**Calculated longitudinal speed of sound, bulk modulus, minimum optical phonon frequency and Poisson's ratio for crystals that contain arsenic**

The table gives longitudinal speed of sound, bulk modulus, minimum optical phonon frequency and Poisson's ratio of 14 crystals that contain arsenic. These are calculated values, obtained with PET-OMAD-S in UPET 0.3.1.

```
crystal,structure,longitudinal speed of sound (km/s),bulk modulus (GPa),min. optical phonon at Γ (cm⁻¹),Poisson's ratio
MgNiAs,half-Heusler,5.4,105.32,182.66,0.320
ScAsO4,I4_1/amd,7.4,148.25,96.66,0.296
PdAs2,Pa-3,4.9,119.08,92.47,0.300
In2B2SbAs2P,C2,5.1,83.64,74.94,0.264
Al5SbAs4,Imm2,5.3,62.88,61.40,0.269
Ga3AsP2,P3m1,5.3,73.34,59.22,0.258
Al2InAs2N,I-4m2,5.3,86.94,56.74,0.325
In4As3P,I-42m,4.1,55.44,52.73,0.291
In4SbAs2P,I-42m,4.0,53.56,49.93,0.297
Ga6Sb3AsP2,Pmm2,4.4,58.77,41.84,0.267
GaIn4BAs6,Cm,4.2,61.33,38.07,0.295
Al2In2SbAs3,R3m,4.3,53.92,35.89,0.280
Al2GaIn3As6,P3m1,4.4,59.15,29.88,0.290
As2Se5,Fdd2,1.8,5.99,21.62,0.120
```

Crystals with a higher longitudinal speed of sound mostly have a higher bulk modulus as well. An exception: Al5SbAs4 has a higher longitudinal speed of sound than PdAs2 (5.3 km/s, 4.9 km/s), but a lower bulk modulus (62.88 GPa, 119.08 GPa). The same kind of exception occurs for Ga6Sb3AsP2 and GaIn4BAs6. Ga6Sb3AsP2 has the higher longitudinal speed of sound, 4.4 km/s compared with 4.2 km/s. Its bulk modulus, however, is lower, 58.77 GPa compared with 61.33 GPa. The longitudinal speed of sound of ScAsO4 is the highest in the set (7.4 km/s). The longitudinal speed of sound of As2Se5 is the lowest (1.8 km/s).